For 10 crystals with the cubic perovskite structure, the density and lattice parameter a were calculated with SevenNet-0, using SevenNet, and are given in the following table.

| crystal | density (g/cm³) | a (Å) |
|---|---|---|
| SrGeO3 | 6.02 | 3.859 |
| RbPbCl3 | 3.55 | 5.714 |
| RbCaBr3 | 3.21 | 5.739 |
| LaFeS3 | 5.25 | 4.516 |
| CsPbBr3 | 4.44 | 6.008 |
| KCdF3 | 3.86 | 4.475 |
| CdTiO3 | 5.90 | 3.884 |
| NdIrO3 | 9.98 | 4.000 |
| NdCoO3 | 7.58 | 3.803 |
| YCuO3 | 6.15 | 3.784 |

The highest density in the table belongs to NdIrO3, with 9.98 g/cm³, and the lowest to RbCaBr3, with 3.21 g/cm³. Crystals with a higher density tend to have a smaller lattice parameter a. A counterexample is provided by CsPbBr3 and RbPbCl3. The density is 4.44 g/cm³ for CsPbBr3 and 3.55 g/cm³ for RbPbCl3, so that of CsPbBr3 is higher. The lattice parameter a is 6.008 Å for CsPbBr3 and 5.714 Å for RbPbCl3, so that of CsPbBr3 is larger. The mean density is 7.13 g/cm³ over the 5 crystals that contain oxygen and 4.06 g/cm³ over the remaining ones.